Computed mean nearest-neighbour distance, density and formation energy, crystals of space group Imm2 that contain nitrogen

For 8 crystals of space group Imm2 that contain nitrogen I calculated the mean nearest-neighbour distance, density and formation energy with PBE+D4, using CP2K. The results are in the table. Calculations of this kind leave open whether all these crystals can be made. Some of them exist only on paper.

| crystal | mean nearest-neighbour distance (Å) | density (g/cm³) | formation energy (eV/atom) |
|---|---|---|---|
| Ga3SbPN | 2.25 | 5.36 | -0.08 |
| AlGa2As2N | 2.22 | 5.03 | -0.32 |
| Al3SbPN | 2.21 | 3.71 | -0.38 |
| Ga3AsN2 | 2.04 | 5.91 | -0.29 |
| Al3AsN2 | 1.99 | 3.83 | -0.94 |
| Ga4PN3 | 1.97 | 5.36 | -0.13 |
| P3N5 | 1.67 | 3.66 | -0.36 |
| B4PN3 | 1.51 | 2.31 | -0.55 |

On the whole, the density is higher where the formation energy is higher. I note P3N5 against Al3AsN2 as an exception: the formation energy is -0.36 eV/atom vs. -0.94 eV/atom, so the formation energy of P3N5 is higher, while its density, 3.66 g/cm³, is lower than the 3.83 g/cm³ I get for Al3AsN2. Taking only the 4 crystals that contain gallium, I get a mean density of 5.42 g/cm³, against 3.38 g/cm³ for all other entries.